Results for films with (11-20) faces that contain nitrogen: mean nearest-neighbour distance and surface energy

For 8 films with (11-20) faces that contain nitrogen, the mean nearest-neighbour distance and surface energy were calculated with PET-MAD-S 1.6 in UPET. The results are given below.

| crystal | crystal structure | film | mean nearest-neighbour distance (Å) | surface energy (J/m²) |
|---|---|---|---|---|
| Hf3N2(11-20) | R-3m | 11.3 Å | 2.1932 | 2.6 |
| NbW2CN2(11-20) | P-6m2 | 4.3 Å | 2.0880 | 3.2 |
| Y2ScGaN4(11-20) | R3m | 6.6 Å | 2.0800 | 1.9 |
| TaMoCN(11-20) | P3m1 | 7.3 Å | 2.0690 | 2.6 |
| ZrMoN2(11-20) | P-6m2 | 4.5 Å | 2.0308 | 1.8 |
| VWCN(11-20) | R3m | 7.6 Å | 1.9863 | 2.5 |
| YAl2InN4(11-20) | R3m | 4.7 Å | 1.9244 | 1.2 |
| B2PN(11-20) | R3m | 4.3 Å | 1.6124 | 1.0 |

As a rule, the mean nearest-neighbour distance rises as the surface energy rises, although individual crystals deviate. One exception is NbW2CN2(11-20) compared with Hf3N2(11-20). Its surface energy of 3.2 J/m² exceeds the 2.6 J/m² of Hf3N2(11-20), while its mean nearest-neighbour distance of 2.0880 Å is smaller than the 2.1932 Å of Hf3N2(11-20). A mean surface energy of 2.8 J/m² is found for the 3 crystals that contain carbon. The other crystals average 1.7 J/m².